For 12 crystals of space group P4/mmm, the mean nearest-neighbour distance and maximum atomic spin moment were computed at the PBE level with VASP. The values are given in the table.

| crystal | mean nearest-neighbour distance (Å) | max. spin moment of an atom (μB) |
|---|---|---|
| MnRu3 | 2.65 | 2.553 |
| ZrTiCr2N4 | 2.09 | 2.580 |
| Mn2FePt | 2.54 | 3.721 |
| FePbCO2 | 2.10 | 2.104 |
| Sr2MnHgO4 | 2.24 | 2.577 |
| Mn2GaFeC | 2.05 | 1.534 |
| Cd2Fe6CN | 2.11 | 2.228 |
| Na5CoSO2 | 2.21 | 1.757 |
| Mn2NiAu | 2.61 | 3.720 |
| MnInNi2 | 2.59 | 3.501 |
| Mn2FeSnC | 2.10 | 1.377 |
| LaTiAl2O6 | 1.99 | 0.992 |

The mean nearest-neighbour distance tended to rise with the maximum atomic spin moment. One deviation concerned ZrTiCr2N4 and Na5CoSO2. Although ZrTiCr2N4 had the larger maximum atomic spin moment, with 2.580 μB against 1.757 μB, its mean nearest-neighbour distance (2.09 Å) was smaller than that of Na5CoSO2 (2.21 Å). The trend was likewise not followed by Mn2FePt relative to MnRu3. The maximum atomic spin moment was 3.721 μB for Mn2FePt and 2.553 μB for MnRu3, while the mean nearest-neighbour distance was 2.54 Å for Mn2FePt and 2.65 Å for MnRu3, so a larger maximum atomic spin moment was paired with a mean nearest-neighbour distance that was smaller. The largest mean nearest-neighbour distance in the table was found for MnRu3, at 2.65 Å, and the smallest for LaTiAl2O6, at 1.99 Å.